This table covers 11 crystals that contain tungsten. The columns give mean nearest-neighbour distance and density, calculated with rev-vdW-DF2 using VASP.

```
crystal      structure  mean nearest-neighbour distance (Å)  density (g/cm³)
NbW3Te8             Pm                                 2.77             8.97
WSbBr            P-6m2                                 2.75             9.62
Zr2W2Te7Se          Pm                                 2.74             7.82
Ta2W2Te7Se          Pm                                 2.70             9.23
NbWTe2S2         P-6m2                                 2.61             7.52
WMo3Te4S4         P3m1                                 2.55             7.17
NbWTeS3           P3m1                                 2.50             6.86
W3MoTeSe3S4         Pm                                 2.48             7.96
Au2WS4            P222                                 2.34             7.13
NbVWS8              Cm                                 2.20             3.26
Re3WO12           Pmm2                                 1.82             7.76
```

Sorting by the density roughly sorts the crystals by the mean nearest-neighbour distance as well, in the same direction. Re3WO12 and NbWTeS3 go against the tendency. The density is higher for Re3WO12, at 7.76 g/cm³ against 6.86 g/cm³. Its mean nearest-neighbour distance is still smaller, at 1.82 Å against 2.50 Å. NbW3Te8 has the largest mean nearest-neighbour distance in the table, at 2.77 Å. Re3WO12 has the smallest, at 1.82 Å. Zr2W2Te7Se and Re3WO12 have nearly the same density, 7.82 g/cm³ and 7.76 g/cm³. Their mean nearest-neighbour distance differs clearly: 2.74 Å against 1.82 Å.